# Data brief on sheets that contain tellurium: mean nearest-neighbour distance, ionisation energy, electron affinity and energy above the bulk

The table holds calculated mean nearest-neighbour distance, ionisation energy, electron affinity and energy above the bulk for 8 sheets that contain tellurium. All runs used rVV10 in the unnamed code.

| crystal | form | mean nearest-neighbour distance (Å) | ionisation energy (eV) | electron affinity (eV) | energy above the bulk (J/m²) |
|---|---|---|---|---|---|
| SiSbTe3 | 2 layers | 2.6339 | 4.99 | 4.30 | 0.388 |
| ThTe2I2 | 2 layers | 3.0314 | 5.53 | 4.60 | 0.306 |
| MoTe2 | 2 layers | 2.7638 | 4.94 | 4.02 | 0.469 |
| Bi4Sb2Te9 | single layer | 3.1048 | 5.36 | 4.62 | 0.406 |
| WMoTe2S2 | 2 layers | 2.5437 | 5.05 | 4.20 | 0.427 |
| CrSiTe3 | 3 layers | 2.5584 | 5.17 | 4.63 | 0.382 |
| Mo5Te2Se8 | 2 layers | 2.5901 | 5.11 | 4.05 | 0.458 |
| ThTe3 | 2 layers | 3.0300 | 5.62 | 5.17 | 0.361 |

For energy above the bulk, the range runs from 0.306 J/m² for ThTe2I2 up to 0.469 J/m² for MoTe2. I see a tendency for a higher energy above the bulk to go with a smaller electron affinity. It is not without exceptions.

CrSiTe3 and ThTe2I2 do not fit the tendency. With 0.382 J/m² against 0.306 J/m², CrSiTe3 has the higher energy above the bulk, while its electron affinity of 4.63 eV is larger than the 4.60 eV of ThTe2I2. Averaged over the 3 crystals that contain molybdenum, the energy above the bulk is 0.451 J/m², against 0.369 J/m² for the rest.